### Results for crystals of space group P3m1 that contain nitrogen, density, density of states near the Fermi level and lattice parameter a

Here are calculated values for 11 crystals of space group P3m1 that contain nitrogen, covering density, density of states near the Fermi level and lattice parameter a, obtained with vdW-DF-C09 using SIESTA. Unlike the other columns, the mean atomic mass is simply worked out from the formula.

| crystal | density (g/cm³) | mean atomic mass (u) | DOS within 0.2 eV of the Fermi level (states/eV per atom) | a (Å) |
|---|---|---|---|---|
| TaMoN2 | 10.2 | 76.2 | 0.60 | 3.0636 |
| AlGa3AsN3 | 5.3 | 44.1 | 0.16 | 3.3413 |
| InBSbN | 6.2 | 65.3 | 0.13 | 3.6284 |
| TaVN2 | 9.3 | 65.0 | 0.46 | 3.2764 |
| AlGa3SbN3 | 5.5 | 50.0 | 0.17 | 3.1612 |
| TaNbN2 | 9.7 | 75.5 | 0.25 | 3.1360 |
| TaWN2 | 13.3 | 98.2 | 0.61 | 3.0177 |
| InPN2 | 5.2 | 43.5 | 0.21 | 3.0064 |
| Al3PN2 | 2.9 | 23.3 | 0.12 | 3.3150 |
| AlGa3PN3 | 4.8 | 38.6 | 0.05 | 3.3278 |
| GaBPN | 4.0 | 31.4 | 0.16 | 2.6012 |

Of all the entries, TaWN2 shows the highest density of states near the Fermi level (0.61 states/eV per atom) and AlGa3PN3 the lowest (0.05 states/eV per atom). There is a general tendency for the density of states near the Fermi level to be higher where the density is higher, with some exceptions. The trend breaks for InBSbN relative to InPN2, where a higher density (6.2 g/cm³ rather than 5.2 g/cm³) comes with a density of states near the Fermi level that is lower, namely 0.13 states/eV per atom rather than 0.21 states/eV per atom.

These results do not show whether each crystal can be made in practice, and some of them exist only on paper.